For 8 crystals of space group P4/mmm, the density and phonon-limited resistivity at 300 K were calculated with r2SCAN using the unnamed code, and the results are given below.

| crystal | density (g/cm³) | resistivity from phonons at 300 K (μΩ cm) |
|---|---|---|
| Al5Ag | 4.2 | 4.74 |
| Al3Ni2Ru | 6.7 | 9.04 |
| In2Ag | 8.1 | 10.85 |
| InAg2Au | 11.9 | 6.62 |
| TaW2Mo3 | 14.4 | 4.95 |
| Pt3Rh | 19.2 | 12.41 |
| Pt3Ru | 19.2 | 10.62 |
| AgPt5 | 19.2 | 16.54 |

Among these crystals, the phonon-limited resistivity at 300 K is highest for AgPt5 (16.54 μΩ cm) and lowest for Al5Ag (4.74 μΩ cm). As a tendency, the density increases with the phonon-limited resistivity at 300 K, so crystals with a higher phonon-limited resistivity at 300 K mostly show a higher density.

The tendency does not hold for Al3Ni2Ru and TaW2Mo3. Although the phonon-limited resistivity at 300 K of Al3Ni2Ru is higher (9.04 μΩ cm against 4.95 μΩ cm), its density is lower (6.7 g/cm³ against 14.4 g/cm³). On average, the phonon-limited resistivity at 300 K is 13.19 μΩ cm for the 3 crystals that contain platinum and 7.24 μΩ cm for the rest.